# Density and mean nearest-neighbour distance across a set of crystals that contain sulfur

We calculated the density and mean nearest-neighbour distance of 18 crystals that contain sulfur with r2SCAN, running the calculations in VASP. The table gathers the results. The mean atomic mass was not calculated in the usual sense. You can get it from the formula alone.

```
crystal                mean atomic mass (u)  density (g/cm³)  mean nearest-neighbour distance (Å)
Cd2Ge2Te2SeS (Pmm2)                    92.0             5.85                               2.6658
PdPt3S4 (Fmmm)                        102.5             9.09                               2.3220
Cd2Hg6Te6SeS (Pm)                     144.1             7.16                               2.7273
Zn5PbS6 (P3m1)                         60.5             4.68                               2.3708
PdPtS4 (Pca2_1)                        71.6             6.96                               2.2669
Zn4TeS3 (P3m1)                         60.7             4.65                               2.3643
RuS2 (Pa-3)                            55.1             6.15                               2.2405
ZnCS3 (R-3c)                           34.7             3.34                               1.8678
Zn2SeS (Pmn2_1)                        60.4             4.76                               2.3628
K2SnBiAsS6 (P3)                        61.2             3.75                               2.5665
Mg6Te4SeS (C222)                       63.9             3.51                               2.6488
NaCu4Se2S2 (P3m1)                      55.5             5.12                               2.3613
LiHS (Pmc2_1)                          13.3             1.42                               1.7214
KGaS2 (I-42d)                          43.2             2.85                               2.4994
Mg3Zn3TeS5 (P3m1)                      46.4             3.42                               2.3914
Cd3Pb9Te6Se4S2 (C2/m)                 139.5             7.74                               3.0369
CuWS4 (P-1)                            62.6             5.43                               2.2338
KInTeS (Pmm2)                          78.4             3.53                               2.7305
```

Sort the rows by mean atomic mass and the density mostly climbs along with it, so a higher mean atomic mass usually means a higher density. Not every pair follows this rule. KInTeS has a higher mean atomic mass than RuS2 (78.4 u against 55.1 u), yet its density is lower: 3.53 g/cm³ against 6.15 g/cm³. Although the atoms of KInTeS are heavier, it is the less dense of the two. This is because its volume per atom is 36.881 Å³, compared with 14.871 Å³ for RuS2. The same kind of deviation appears for Mg6Te4SeS and NaCu4Se2S2. Although Mg6Te4SeS has the higher mean atomic mass of the two (63.9 u versus 55.5 u), its density is lower: 3.51 g/cm³ for Mg6Te4SeS and 5.12 g/cm³ for NaCu4Se2S2. Why is Mg6Te4SeS less dense than NaCu4Se2S2 when its atoms are heavier? The answer is space: each atom in Mg6Te4SeS occupies 30.263 Å³, while in NaCu4Se2S2 it occupies 17.977 Å³. Scanning the density column, you will find the largest value for PdPt3S4, at 9.09 g/cm³, and the smallest for LiHS, at 1.42 g/cm³. The 3 crystals that contain cadmium have a mean density of 6.92 g/cm³. For the others the mean is 4.58 g/cm³.